Listed below are 15 crystals that contain tantalum, each with its minimum direct gap and static permittivity as calculated with r2SCAN in the unnamed plane-wave code.

| crystal | minimum direct gap (eV) | static relative permittivity |
|---|---|---|
| Ca2TaAlO6 (Fm-3m) | 4.149 | 111.8 |
| NaTaO3 (R3c) | 3.414 | 90.6 |
| TaNbBi2O8 (P2) | 2.707 | 55.1 |
| LaTaO4 (Cmc2_1) | 3.970 | 47.0 |
| YTa3O9 (Pnma) | 3.268 | 40.7 |
| Ba2LaTaO6 (C2/m) | 4.237 | 38.3 |
| Ba2ScTaO6 (Fm-3m) | 3.628 | 38.1 |
| NaTaS3 (R3c) | 1.342 | 36.9 |
| YTaO4 (Cmc2_1) | 4.355 | 29.8 |
| Sr2TaAlO6 (Fm-3m) | 4.184 | 23.2 |
| TaNbGa2O8 (P2) | 3.875 | 23.0 |
| K2TaSbO6 (Fm-3m) | 3.397 | 19.0 |
| LuTa2InO8 (P2) | 4.342 | 17.9 |
| LiTaCu2Te4 (P-42m) | 1.598 | 7.2 |
| LiTaCu2Se4 (P-42m) | 2.099 | 5.7 |

Judging from this table, the static permittivity says little about the minimum direct gap. Splitting the table, the 12 crystals that contain oxygen average 3.794 eV in minimum direct gap, and the rest 1.680 eV.

Not all of these crystals are necessarily makeable, and calculations of this kind do not settle the question. Some exist only on paper.